We calculated the band gap and elastic constant C12 of 10 crystals of space group Fm-3m that contain fluorine. The method was PBEsol, and the program was VASP. The results are in the table.

| crystal | band gap (eV) | C12 (GPa) |
|---|---|---|
| Rb2NaRhF6 | 1.91 | 23.63 |
| K2NaRhF6 | 1.95 | 19.73 |
| K2GaAgF6 | 2.00 | 38.44 |
| Na2MnF6 | 2.37 | 21.08 |
| K2NaInF6 | 5.38 | 19.36 |
| K2SnF6 | 5.45 | 12.37 |
| Cs2SnF6 | 5.68 | 11.11 |
| Cs2GeF6 | 6.29 | 13.58 |
| Rb2KAlF6 | 6.62 | 19.03 |
| Cs2SiF6 | 7.23 | 14.95 |

Elastic constant C12 and band gap tended to move in opposite directions. A higher elastic constant C12 usually came with a smaller band gap. An exception appeared with Rb2KAlF6. Its elastic constant C12 of 19.03 GPa exceeded the 12.37 GPa of K2SnF6. Its band gap of 6.62 eV was nonetheless larger than that of K2SnF6, which was 5.45 eV.

The 3 crystals that contain caesium had a mean elastic constant C12 of 13.21 GPa. The others averaged 21.95 GPa. Of all the crystals, K2GaAgF6 reached the highest elastic constant C12: 38.44 GPa. Cs2SnF6 had the lowest elastic constant C12: 11.11 GPa. The elastic constant C12 was almost equal for K2NaRhF6 (19.73 GPa) and K2NaInF6 (19.36 GPa). The band gap was not: 1.95 eV and 5.38 eV.